# Computed minimum direct gap and formation energy for a set of crystals of space group R3m

Using VASP 6.6.1, we computed the minimum direct gap and formation energy of 14 crystals of space group R3m at the HSE06 level. The results are listed in the table.

```
crystal     minimum direct gap (eV)  formation energy (eV/atom)
AgAsSeS                         1.4                     -0.0406
GaHgSbS                         0.3                     -0.2976
Ga4CdSb4Se                      0.8                     -0.3429
InCdSbSe                        0.4                     -0.4595
ZnInAsTe                        0.9                     -0.4785
Al2Ga3SbP4                      0.8                     -0.4876
GaCdSbSe                        0.9                     -0.4901
NaAsSe2                         1.8                     -0.5026
InCdPS                          1.6                     -0.5254
SnPb4TeSe4                      0.7                     -0.5379
AlCdSbSe                        1.2                     -0.5495
Sc4ZnAs4S                       2.1                     -1.0369
MgCdSe2                         2.3                     -1.0819
MgCdO2                          2.2                     -1.8287
```

The largest minimum direct gap in the table belongs to MgCdSe2 (2.3 eV) and the smallest minimum direct gap to GaHgSbS (0.3 eV). A higher formation energy is, for most of the crystals, accompanied by a smaller minimum direct gap.

This trend is not without exceptions. AgAsSeS has a higher formation energy than SnPb4TeSe4 (-0.0406 eV/atom against -0.5379 eV/atom), yet its minimum direct gap is larger (1.4 eV against 0.7 eV). The 6 crystals that contain antimony have a mean minimum direct gap of 0.7 eV, compared with 1.6 eV for the remaining crystals. Each step down the group in the series AlCdSbSe 1.2 eV, GaCdSbSe 0.9 eV, InCdSbSe 0.4 eV is accompanied by a decrease in the minimum direct gap. These results do not indicate whether each crystal can be prepared, and some of the structures exist only on paper.